### The band gap, effective electron mass and effective hole mass of crystals of space group P3m1

With PW91 in GPAW 26.7.0, the band gap, effective electron mass and effective hole mass were calculated for 16 crystals of space group P3m1. The results are listed in the table. For the structures, an earlier relaxation with PBE was used.

```
crystal,band gap (eV),electron mass (mₑ),hole mass (mₑ)
K2Pb2SbP,0.3,0.27,0.242
MgZn2Hg3S6,0.3,0.07,0.185
Mg2Zn3Hg3S8,0.4,0.11,0.311
CuAgBr2,0.4,0.14,0.520
Cd8TeSe7,0.4,0.05,0.150
Zn5Hg3S8,0.5,0.09,0.318
AlGa5In2N8,0.6,0.13,0.563
AlInB2N4,0.6,0.38,0.612
Zn3HgS4,0.8,0.12,0.404
Si5SnC6,0.8,0.45,0.619
Si7SnC8,0.9,0.39,0.622
Pb8Te3Se4S,1.0,0.54,0.913
CdPbS2,1.2,0.42,0.792
Sc5AlIn2N8,1.5,0.32,0.970
Al6AsP5,1.6,0.35,0.389
Al5Ga2BN8,3.0,0.31,0.723
```

Of all entries, the effective electron mass of Pb8Te3Se4S is largest (0.54 mₑ). That of Cd8TeSe7 is smallest (0.05 mₑ). On the whole, the effective hole mass is larger in crystals whose effective electron mass is larger. The trend is not without exceptions.

Si5SnC6 is an exception. Its effective electron mass is larger than that of Sc5AlIn2N8 (0.45 mₑ against 0.32 mₑ). Yet its effective hole mass, 0.619 mₑ, is smaller than that of Sc5AlIn2N8, 0.970 mₑ. Averaged over the 4 crystals that contain mercury, the effective electron mass is 0.10 mₑ. Averaged over the others, it is 0.31 mₑ.